## Calculated work function, density of states near the Fermi level and mean nearest-neighbour distance of films that contain silicon

The table lists the work function, density of states near the Fermi level and mean nearest-neighbour distance of 14 films that contain silicon. All values were calculated with PBE in VASP 6.6.1.

```
crystal           crystal structure                     film  work function (eV)  DOS within 0.2 eV of the Fermi level (states/eV per atom)  mean nearest-neighbour distance (Å)
TiNiSi(001)                  P4/nmm                   18.6 Å                 3.5                                                      0.543                                2.444
HfTiSi2(100)                      –   7 Å, Ti at the surface                 3.8                                                      0.609                                2.498
ZrTiSi2(010)                 Pmc2_1                    5.2 Å                 3.9                                                      1.243                                2.525
TaSiC2(11-20)                  P3m1                    9.7 Å                 4.0                                                      0.309                                1.919
YPt2Si2(100)                 P4/nmm                    4.2 Å                 4.3                                                      0.574                                2.491
TiPtSi2(100)                 Pmn2_1                    5.4 Å                 4.4                                                      0.950                                2.477
Ni2RuSi6(100)                I4/mmm                    3.9 Å                 4.5                                                      0.474                                2.334
CoNiSi4(100)                   Pmmn                    3.8 Å                 4.6                                                      0.444                                2.301
NiPtSiGe(100)                  P2_1                    9.7 Å                 4.7                                                      0.466                                2.410
TiIrSi2(010)                 Pmc2_1                   14.0 Å                 4.7                                                      0.641                                2.412
NiPdSiGe(010)                     –  12 Å, Ge at the surface                 4.7                                                      0.538                                2.385
NiSi(001)                     P2_13                    9.0 Å                 4.7                                                      0.341                                2.333
Ni3Pd2PtSi3(010)               Amm2                   10.6 Å                 4.7                                                      0.355                                2.355
BeAlNi3Si(010)                    –  12 Å, Si at the surface                 5.0                                                      0.480                                2.335
```

The smallest mean nearest-neighbour distance belongs to TaSiC2(11-20) (1.919 Å). The largest belongs to ZrTiSi2(010) (2.525 Å). The density of states near the Fermi level tends to follow the mean nearest-neighbour distance. When the mean nearest-neighbour distance is larger, the density of states near the Fermi level is mostly higher. HfTiSi2(100) and TiPtSi2(100) go against this trend. HfTiSi2(100) has the larger mean nearest-neighbour distance of the two, 2.498 Å against 2.477 Å. Yet its density of states near the Fermi level is lower: 0.609 states/eV per atom against 0.950 states/eV per atom. YPt2Si2(100) and TiPtSi2(100) match closely in mean nearest-neighbour distance (2.491 Å, 2.477 Å). Yet the density of states near the Fermi level of YPt2Si2(100) is 0.574 states/eV per atom, while that of TiPtSi2(100) is 0.950 states/eV per atom.